This table contains 21 point defects in crystals that contain oxygen. Their defect formation energy and gap between filled and empty levels were not taken from experiment but calculated with PBEsol in Quantum ESPRESSO.

| crystal | crystal structure | defect | defect formation energy (eV) | gap between filled and empty levels (eV) |
|---|---|---|---|---|
| HfTiO4 | P2_12_12 | Ti vacancy, cell of 23 atoms | 15.9 | 0.00 |
| GeSn3O8 | Pmmm | Sn vacancy (site 3 of 3), cell of 23 atoms | 12.3 | 0.00 |
| Si2SnO6 | C2 | Sn vacancy, cell of 35 atoms | 12.1 | 0.32 |
| ScNbSi2O8 | I-4m2 | Si vacancy (site 2 of 2), cell of 35 atoms | 11.5 | 1.61 |
| BaAl2B2O7 | R32 | Ba vacancy, cell of 47 atoms | 10.3 | 0.00 |
| BaCaGa4O8 | Imm2 | Ga vacancy, cell of 27 atoms | 9.7 | 0.29 |
| Ba3Zr2O7 | I4/mmm | Ba vacancy (9-fold site), cell of 23 atoms | 8.6 | 0.00 |
| MgZnO2 | R-3m | Mg vacancy, cell of 27 atoms | 7.2 | 0.00 |
| ZnGa2O4 | spinel | Zn vacancy, cell of 27 atoms | 6.5 | 0.00 |
| Li3BrO | Pm-3m | Li interstitial, cell of 41 atoms | 3.2 | 0.00 |
| MgZn2Cd3O6 | P3m1 | O vacancy (site 3 of 6), cell of 35 atoms | 2.2 | 0.03 |
| ZnO | Imm2 | O interstitial, −4.5% biaxial strain in the (110) plane, cell of 33 atoms | 2.1 | 0.82 |
| ScAlO3 | R3c | Al-on-Sc antisite, cell of 40 atoms | 1.8 | 4.68 |
| Mg5ZnO6 | Cm | Li interstitial, cell of 37 atoms | 1.6 | 0.00 |
| Hf2TiSnO8 | Immm | Ti-on-Hf antisite, cell of 24 atoms | 1.6 | 1.74 |
| Hf2SiGeO8 | I-4 | Li interstitial, cell of 25 atoms | 1.6 | 0.00 |
| LiMnO2 | Fddd | H interstitial, cell of 33 atoms | 1.1 | 0.09 |
| KReO4 | I4_1/a | H interstitial, cell of 25 atoms | 1.0 | 0.60 |
| MgZnCd2O4 | P3m1 | Zn interstitial, cell of 33 atoms | 0.6 | 0.00 |
| GaInCu2O4 | P-3m1 | Ga-on-Cu antisite, cell of 32 atoms | -0.1 | 0.20 |
| ZnCdO2 | P-4m2 | Zn-on-Cd antisite, −2.4% biaxial strain in the (001) plane, cell of 32 atoms | -0.9 | 0.00 |

Among the listed crystals, the defect formation energy of the Ti vacancy in HfTiO4 is highest and that of the Zn-on-Cd antisite in ZnCdO2 is lowest, with 15.9 eV and -0.9 eV respectively. No clear relation between the gap between filled and empty levels and the defect formation energy is seen in this table. Of the crystals listed, 3 contain cadmium. Their mean defect formation energy is 0.6 eV, against 6.0 eV for the remaining entries.

Only neutral defects are included, and their energies are taken relative to the pure elements with which atoms are exchanged.